This table gathers calculated values of the basal-plane lattice thermal conductivity at 300 K, density and mean nearest-neighbour distance for 7 crystals that contain potassium. All of them come from PET-OMat-S calculations run in UPET.

```
crystal,structure,basal-plane lattice thermal conductivity at 300 K (W/(m K)),density (g/cm³),mean nearest-neighbour distance (Å)
KScO2,R-3m,8.18,3.42,2.3114
KLiS,P4/nmm,2.95,1.97,2.7612
KLaO2,R-3m,5.05,4.59,2.5760
K2PdC2,P-3m1,1.46,2.81,2.1269
KLiSe,P4/nmm,3.38,2.77,2.8886
KZnAs,P6_3/mmc,4.43,3.62,2.8391
KYO2,R-3m,8.98,4.05,2.4421
```

Across the table, crystals with a higher density mostly have a higher basal-plane lattice thermal conductivity at 300 K as well, although the link is not strict. The comparison between KLaO2 and KScO2 departs from this pattern, since KLaO2 has the higher density, 4.59 g/cm³ against 3.42 g/cm³, while its basal-plane lattice thermal conductivity at 300 K is lower, 5.05 W/(m K) against 8.18 W/(m K).